### Computed density and volume per atom for a set of crystals of three elements

The table below lists the density and volume per atom of 8 crystals of three elements, calculated with PBE in VASP. The mean atomic mass in the table is not a calculated result but follows directly from the chemical formula.

| crystal | density (g/cm³) | volume per atom (Å³) | mean atomic mass (u) |
|---|---|---|---|
| Cd3TeSe2 (P3m1) | 5.4 | 31.94 | 103.8 |
| Hf2NbO2 (I4/mmm) | 11.9 | 13.48 | 96.4 |
| Nb2SnSe (P4/nmm) | 7.9 | 20.26 | 95.9 |
| Al3InSb4 (I-42m) | 4.5 | 31.64 | 85.4 |
| Sc2As3Se3 (P-6m2) | 4.6 | 25.10 | 68.9 |
| V3TeO2 (P6/mmm) | 4.7 | 18.53 | 52.1 |
| Mg5CdO6 (P4/mmm) | 4.4 | 10.47 | 27.5 |
| Ti2BN3 (P6/mmm) | 3.8 | 10.91 | 24.8 |

Of the crystals listed, Cd3TeSe2 has the largest volume per atom (31.94 Å³) and Mg5CdO6 the smallest (10.47 Å³). There is a broad tendency for a larger volume per atom to go with a higher mean atomic mass. For Sc2As3Se3 and Hf2NbO2 the pattern is reversed: Sc2As3Se3 has the larger volume per atom (25.10 Å³ vs 13.48 Å³) but the lower mean atomic mass (68.9 u vs 96.4 u).